This table gives calculated values of ionisation energy and minimum direct gap for 10 films with (001) faces that contain oxygen. The calculations were done with PBE+D3(BJ) in VASP. A separate method, PBE, was used to relax the crystal structures before these calculations were run.

| crystal | crystal structure | film | ionisation energy (eV) | minimum direct gap (eV) |
|---|---|---|---|---|
| BaAgO2(001) | – | 9 Å, Ba at the surface | 4.2 | 0.873 |
| BaMgAg2O4(001) | – | 9 Å, Mg at the surface | 5.1 | 0.553 |
| ZnO(001) | rock salt | 10.8 Å | 5.2 | 1.965 |
| LiInO2(001) | I4_1/amd | 9.5 Å | 5.2 | 1.591 |
| MgSiO3(001) | C2/m | 11.1 Å | 6.1 | 2.553 |
| LiAlO2(001) | P4_12_12 | 7.9 Å | 6.3 | 3.757 |
| AlInO3(001) | C2/m | 5.9 Å | 6.4 | 1.035 |
| SiO2(001) | rutile | 16.2 Å | 6.7 | 2.420 |
| SiGeO4(001) | P2_1 | 21.4 Å | 8.1 | 2.548 |
| GeSnO4(001) | P2/c | 5.1 Å | 8.5 | 2.721 |

The minimum direct gap ranges from 0.553 eV for BaMgAg2O4(001) up to 3.757 eV for LiAlO2(001). In most cases, a crystal whose minimum direct gap is larger also has a higher ionisation energy. Not every pair follows this. The ionisation energy of LiAlO2(001) (6.3 eV) is lower than that of SiGeO4(001) (8.1 eV), even though LiAlO2(001) has a larger minimum direct gap, 3.757 eV against 2.548 eV. Comparing ZnO(001) with AlInO3(001) gives another counter-example. Of the two, ZnO(001) has the larger minimum direct gap, 1.965 eV rather than 1.035 eV, and yet the ionisation energy of ZnO(001), 5.2 eV, is lower than the 6.4 eV found for AlInO3(001). MgSiO3(001) and SiGeO4(001) have nearly the same minimum direct gap (2.553 eV and 2.548 eV), but their ionisation energy differs clearly: 6.1 eV against 8.1 eV.